Using SevenNet-0 as implemented in SevenNet 0.13.0, the formation energy, volume per atom and maximum zone-centre phonon frequency without LO shift were computed for 9 crystals that contain lead. The table summarizes these values.

| crystal | structure | formation energy (eV/atom) | volume per atom (Å³) | max. phonon at Γ, no LO shift (cm⁻¹) |
|---|---|---|---|---|
| TiMnCo4Pb2 | P4/nmm | 0.0880 | 14.550 | 202.1 |
| K4AuPd3Pb4 | C222 | −0.2235 | 27.223 | 139.5 |
| LuPb2AsSe6 | P4/mmm | −0.3978 | 28.275 | 222.7 |
| SnPb6Te7 | R-3 | −0.4194 | 35.059 | 98.0 |
| HfNb2Pb3O9 | Cmmm | −2.1453 | 14.052 | 636.7 |
| CaTiSnPbO6 | I-4 | −2.2781 | 12.726 | 754.2 |
| ZrTiPb2O6 | Amm2 | −2.4010 | 14.370 | 679.3 |
| HfTiPb2O6 | Pmm2 | −2.4726 | 13.969 | 685.6 |
| Ba2Zr3PbO9 | P4/mmm | −2.9810 | 15.237 | 735.7 |

In general, the formation energy is lower where the maximum zone-centre phonon frequency without LO shift is higher, with some exceptions. A case that does not fit is that of TiMnCo4Pb2 and SnPb6Te7. The maximum zone-centre phonon frequency without LO shift is 202.1 cm⁻¹ for TiMnCo4Pb2 and 98.0 cm⁻¹ for SnPb6Te7, and the formation energy is 0.0880 eV/atom and −0.4194 eV/atom, so the crystal with the higher maximum zone-centre phonon frequency without LO shift here has the higher formation energy. Of the crystals listed, 5 contain oxygen. Their mean maximum zone-centre phonon frequency without LO shift is 698.3 cm⁻¹, while the mean for all others is 165.6 cm⁻¹.